Table of maximum shift of a host atom and density of states near the Fermi level: point defects in crystals that contain copper

The following table holds 7 point defects in crystals that contain copper together with their maximum shift of a host atom and density of states near the Fermi level, all calculated by me with r2SCAN+D3(BJ)-ATM in the unnamed code.

```
crystal,crystal structure,defect,max. shift of a host atom (Å),DOS within 0.4 eV of the Fermi level (states/eV per atom)
CuSn,NiAs type,"Sn vacancy, cell of 31 atoms",0.086,0.320
Cu4Pd,I4/m,"Pd vacancy, cell of 29 atoms",0.083,0.302
CuPd2Sn,P4/mmm,"Sn-on-Cu antisite, cell of 32 atoms",0.174,0.423
AlCu3,Fm-3m,"Cu vacancy (next to 4 Al and 4 Cu), cell of 31 atoms",0.137,0.270
In5CuSe8,F-43m,"Cu-on-Se antisite (next to 1 Cu and 3 In), cell of 28 atoms",0.318,0.186
CuAuSn2,P3m1,"Cu-on-Sn antisite (site 4 of 6), cell of 36 atoms",0.110,0.330
Cu2AuPd6Sn3,Pmmm,"Cu-on-Sn antisite (next to 2 Au, 2 Cu and 8 Pd), cell of 24 atoms",0.190,0.326
```

In this table I find no clear relation between the density of states near the Fermi level and the maximum shift of a host atom. Nearly the same density of states near the Fermi level does not mean the same maximum shift of a host atom here: the Sn vacancy in CuSn has 0.320 states/eV per atom and 0.086 Å, the Cu-on-Sn antisite in Cu2AuPd6Sn3 has 0.326 states/eV per atom and 0.190 Å. The maximum shift of a host atom ranges from 0.083 Å for the Pd vacancy in Cu4Pd up to 0.318 Å for the Cu-on-Se antisite in In5CuSe8.